Calculated degree of spin polarisation near the Fermi level, Fermi velocity and mean nearest-neighbour distance: crystals of four elements

Here you find 7 crystals of four elements. For each of them, the degree of spin polarisation near the Fermi level, Fermi velocity and mean nearest-neighbour distance were calculated with PBE in GPAW 26.7.0, and the table shows the results.

| crystal | structure | degree of spin polarisation (%) | mean Fermi velocity (×10⁵ m/s) | mean nearest-neighbour distance (Å) |
|---|---|---|---|---|
| MnInAgPd | F-43m | 27.58 | 6.888 | 2.8176 |
| InAgPdRe | F-43m | 17.82 | 5.012 | 2.8226 |
| InFeAgPd | F-43m | 45.55 | 4.440 | 2.7915 |
| ZnCrInFe | P4mm | 11.76 | 2.739 | 2.6597 |
| ZnCrGaFe | P4mm | 31.40 | 2.676 | 2.5838 |
| ZnCrAlFe | P4mm | 45.77 | 2.447 | 2.5702 |
| ZnFeCoSi | F-43m | 71.13 | 2.053 | 2.5053 |

In most cases, the crystals whose mean nearest-neighbour distance is larger are those whose degree of spin polarisation near the Fermi level is lower. One exception is MnInAgPd, whose mean nearest-neighbour distance of 2.8176 Å is larger than the 2.6597 Å of ZnCrInFe, whilst its degree of spin polarisation near the Fermi level, 27.58 %, is higher than 11.76 %. Among the crystals in the table, 4 contain indium. Their mean degree of spin polarisation near the Fermi level is 25.68 %, compared with 49.43 % for all others. Calculations of this kind do not tell us whether all of these crystals can be made. Some of them exist only on paper.